The table lists 13 crystals of the CsCl type with their lattice parameter a, shear modulus and Debye temperature. We calculated these values with PBE, using CP2K.

| crystal | a (Å) | shear modulus (GPa) | elastic Debye temperature (K) |
|---|---|---|---|
| FeCo | 2.85 | 98.88 | 508.4 |
| TiRu | 3.08 | 109.28 | 487.9 |
| TiCo | 2.97 | 61.46 | 422.7 |
| ZrRu | 3.28 | 80.32 | 380.4 |
| ScRu | 3.21 | 54.17 | 356.3 |
| HfRu | 3.25 | 96.90 | 343.9 |
| TaMo | 3.23 | 79.83 | 315.7 |
| LiPd | 3.00 | 29.60 | 288.6 |
| LiPt | 2.95 | 49.80 | 277.6 |
| YAu | 3.60 | 33.77 | 212.9 |
| PtGe | 3.20 | 10.47 | 117.5 |
| RbI | 4.50 | 5.79 | 113.8 |
| CsI | 4.69 | 5.79 | 104.7 |

The shear modulus varies without a steady direction in TiRu 109.28 GPa, ZrRu 80.32 GPa, HfRu 96.90 GPa, where one element goes down its group. A higher shear modulus usually goes with a higher Debye temperature in this set.

HfRu and TiCo run against this trend. HfRu has the higher shear modulus (96.90 GPa against 61.46 GPa). Yet its Debye temperature is lower (343.9 K against 422.7 K). The comparison of TaMo with ScRu gives another counterexample. For TaMo, the shear modulus is 79.83 GPa, and for ScRu, it is 54.17 GPa. Despite the higher shear modulus, TaMo has a Debye temperature of 315.7 K, which is lower than the 356.3 K of ScRu. For the 4 crystals that contain ruthenium, the shear modulus averages 85.17 GPa. For the others, it averages 41.71 GPa.